Table of refractive index and minimum direct gap for crystals of four elements

For 15 crystals of four elements, the table gives the refractive index and minimum direct gap as calculated with HLE16 in VASP. Before these calculations, the crystal structures had been relaxed with r2SCAN. Mean atomic mass is fixed by the formula and is not a result of the calculations.

| crystal | mean atomic mass (u) | long-wavelength refractive index | minimum direct gap (eV) |
|---|---|---|---|
| Zn3HgSeS3 (P3m1) | 71.5 | 2.25 | 2.072 |
| Ba2ZnWO6 (Fm-3m) | 62.0 | 2.06 | 3.049 |
| Zn3CdSeS3 (P3m1) | 60.5 | 2.13 | 2.789 |
| Mg2GaAuS4 (I-42m) | 55.4 | 2.09 | 2.750 |
| Sr2ZnWO6 (I4/m) | 52.0 | 2.03 | 3.168 |
| LiGaSeS (I2_12_12_1) | 46.9 | 2.07 | 3.384 |
| Mg2GaAgS4 (I-42m) | 44.3 | 1.97 | 3.554 |
| Ca2ZnWO6 (I4/m) | 42.5 | 2.06 | 3.169 |
| Al6SbAsP4 (C222) | 40.2 | 2.71 | 2.154 |
| Al2Ga3InN6 (P-4m2) | 38.5 | 2.23 | 2.206 |
| YAl2Ga3N6 (P-4m2) | 36.3 | 2.24 | 2.622 |
| Sc2GeSnO7 (Cm) | 35.7 | 1.88 | 4.305 |
| Sc2TiSnO7 (Cm) | 33.5 | 1.98 | 4.044 |
| ScAl2Ga3N6 (P-4m2) | 32.7 | 2.23 | 3.220 |
| Sc2SiSnO7 (Cm) | 31.7 | 1.84 | 4.532 |

In most cases, a crystal with a larger minimum direct gap has a lower refractive index. LiGaSeS goes against this: its minimum direct gap is larger than that of Sr2ZnWO6 (3.384 eV against 3.168 eV), yet its refractive index is higher (2.07 against 2.03). Of all entries, Sc2SiSnO7 has the largest minimum direct gap (4.532 eV) and Zn3HgSeS3 the smallest minimum direct gap (2.072 eV). Averaged over the 3 crystals that contain tin, the minimum direct gap is 4.294 eV. For the others it is 2.845 eV.